### Screening of point defects in crystals that contain tungsten: gap between filled and empty levels and outward shift of the neighbours

Listed below are the gap between filled and empty levels and outward shift of the neighbours of 7 point defects in crystals that contain tungsten, as obtained from calculations at the r2SCAN+D3(BJ)-ATM level with the unnamed plane-wave code.

```
crystal     crystal structure                                            defect  gap between filled and empty levels (eV)  mean outward shift of neighbours (Å)
WMo3Se8                 P-6m2        Se vacancy (site 4 of 4), cell of 47 atoms                                      0.31                                -0.046
Sr2MgWO6                 I4/m                W-on-Mg antisite, cell of 40 atoms                                      0.00                                -0.053
W2Mo2TeSe7               P3m1        Se vacancy (site 5 of 7), cell of 35 atoms                                      0.62                                -0.076
W3MoS8                  P-6m2         S vacancy (site 1 of 4), cell of 47 atoms                                      0.53                                -0.046
W2Mo2TeS7                P3m1  Mo-on-W antisite (next to 6 S), cell of 36 atoms                                      0.05                                 0.004
WMo3S8                   Pmm2         S vacancy (site 1 of 4), cell of 23 atoms                                      0.35                                -0.029
WSeS                        –               Se vacancy, sheet, cell of 35 atoms                                      1.35                                -0.044
```

The data do not indicate a systematic dependence of the outward shift of the neighbours on the gap between filled and empty levels. Of all entries, the Mo-on-W antisite in W2Mo2TeS7 has the largest outward shift of the neighbours and the Se vacancy in W2Mo2TeSe7 the smallest outward shift of the neighbours, at 0.004 Å and -0.076 Å respectively. The mean outward shift of the neighbours is -0.029 Å for the 4 entries that contain sulfur and -0.058 Å for all other entries.